# On the density, mean nearest-neighbour distance and band gap of crystals with the half-Heusler structure

In this table you will find 9 crystals with the half-Heusler structure. I computed their density, mean nearest-neighbour distance and band gap with WC, running SIESTA 5.4.2. I have included the mean atomic mass, but it was not calculated in the same sense as the other columns. It comes from the formula alone.

| crystal | density (g/cm³) | mean nearest-neighbour distance (Å) | band gap (eV) | mean atomic mass (u) |
|---|---|---|---|---|
| TiRuTe | 8.03 | 2.648 | 0.8 | 92 |
| AlGaAu | 8.73 | 2.627 | 0.0 | 98 |
| NbFeSb | 8.66 | 2.563 | 0.5 | 90 |
| TaFeSb | 11.52 | 2.560 | 0.8 | 120 |
| VFeSb | 7.97 | 2.492 | 0.3 | 76 |
| NiPtSi | 11.27 | 2.381 | 0.0 | 94 |
| SnNF | 6.83 | 2.288 | 0.0 | 51 |
| TiNF | 4.60 | 2.116 | 1.6 | 27 |
| LiZnN | 4.96 | 2.110 | 0.7 | 29 |

If we sort the table by mean nearest-neighbour distance, LiZnN comes at one end with 2.110 Å and TiRuTe at the other with 2.648 Å. Where the mean atomic mass is higher, the mean nearest-neighbour distance is mostly larger as well. I would point to TaFeSb and TiRuTe as a case that goes against this. Although TaFeSb has the higher mean atomic mass (120 u, compared with 92 u), its mean nearest-neighbour distance (2.560 Å) is smaller than that of TiRuTe (2.648 Å). Here is another case that does not fit. Compared with NbFeSb, NiPtSi has the higher mean atomic mass, 94 u against 90 u, and still its mean nearest-neighbour distance is smaller: 2.381 Å as opposed to 2.563 Å. Consider VFeSb 2.492 Å, NbFeSb 2.563 Å, TaFeSb 2.560 Å. Each step replaces an element by the next one down the same group, but the mean nearest-neighbour distance does not follow a single direction.